**Calculated degree of spin polarisation near the Fermi level and maximum atomic spin moment of crystals of three elements**

The table below gives the degree of spin polarisation near the Fermi level and maximum atomic spin moment of 9 crystals of three elements, calculated with PBE in SIESTA. All crystal structures were relaxed beforehand with PBEsol. Unlike the other values, the mean atomic mass is fixed by the formula and was not calculated.

| crystal | structure | degree of spin polarisation (%) | max. spin moment of an atom (μB) | mean atomic mass (u) |
|---|---|---|---|---|
| YFeO3 | R-3c | 65.42 | 2.62 | 38.55 |
| NbVS4 | P2/m | 26.37 | 1.17 | 45.35 |
| LiRu3Si2 | P6/mmm | 4.91 | 0.36 | 61.05 |
| NaRu3Si2 | P6/mmm | 4.45 | 0.47 | 63.73 |
| Fe2CoRh | Cmmm | 70.30 | 2.94 | 68.38 |
| CoNi4Ru3 | P2/m | 24.91 | 1.73 | 74.61 |
| FeNi6Pt | P4/mmm | 65.48 | 2.90 | 75.39 |
| Co2Ni5Pt | P4/mmm | 78.05 | 1.75 | 75.80 |
| MnNiSb | half-Heusler | 98.46 | 3.82 | 78.46 |

The values of degree of spin polarisation near the Fermi level span the interval between NaRu3Si2, with 4.45 %, and MnNiSb, with 98.46 %. Where the degree of spin polarisation near the Fermi level is higher, the maximum atomic spin moment is generally larger too.

One departure from the tendency involves Co2Ni5Pt and FeNi6Pt. Although Co2Ni5Pt has the higher degree of spin polarisation near the Fermi level of the two, at 78.05 % against 65.48 %, its maximum atomic spin moment of 1.75 μB is smaller than the 2.90 μB of FeNi6Pt. Taking the 3 crystals that contain ruthenium separately gives a mean degree of spin polarisation near the Fermi level of 11.42 %, while the remaining crystals average 67.35 %.